**Crystals that contain scandium: density and mean nearest-neighbour distance**

For this table we took 10 crystals that contain scandium and ran PBEsol calculations in GPAW 26.7.0 to get their density and mean nearest-neighbour distance. Mean atomic mass was taken straight from the formula rather than from the calculations.

| crystal | structure | mean atomic mass (u) | density (g/cm³) | mean nearest-neighbour distance (Å) |
|---|---|---|---|---|
| CaSc2Si2 | P4mm | 37 | 2.13 | 2.67 |
| Cs2NaScI6 | Fm-3m | 110 | 4.37 | 3.14 |
| Sc3TlB | Pm-3m | 70 | 5.86 | 2.51 |
| ScCuS2 | R-3m | 43 | 3.39 | 2.23 |
| ScNbO4 | Cmmm | 34 | 4.77 | 1.99 |
| ScAl2P3 | P-6m2 | 32 | 3.17 | 2.53 |
| Lu3ScSb4 | Pm-3m | 132 | 8.36 | 2.97 |
| ScNbSi2Te8 | Cm | 101 | 6.26 | 2.68 |
| Sc2BeP2Se | P-6m2 | 40 | 3.06 | 2.32 |
| ScTaZnAs | Pmmn | 92 | 8.36 | 2.59 |

We saw mean nearest-neighbour distance follow mean atomic mass in the main, so that a higher mean atomic mass usually went with a larger mean nearest-neighbour distance. One exception was Sc3TlB against CaSc2Si2. Sc3TlB had the higher mean atomic mass (70 u against 37 u), yet its mean nearest-neighbour distance was smaller, 2.51 Å against 2.67 Å. We saw the same thing again with ScCuS2 and ScAl2P3. Of the two, ScCuS2 had the higher mean atomic mass (43 u versus 32 u), and still it had the smaller mean nearest-neighbour distance, 2.23 Å versus 2.53 Å. For mean nearest-neighbour distance, the range ran from 1.99 Å for ScNbO4 up to 3.14 Å for Cs2NaScI6.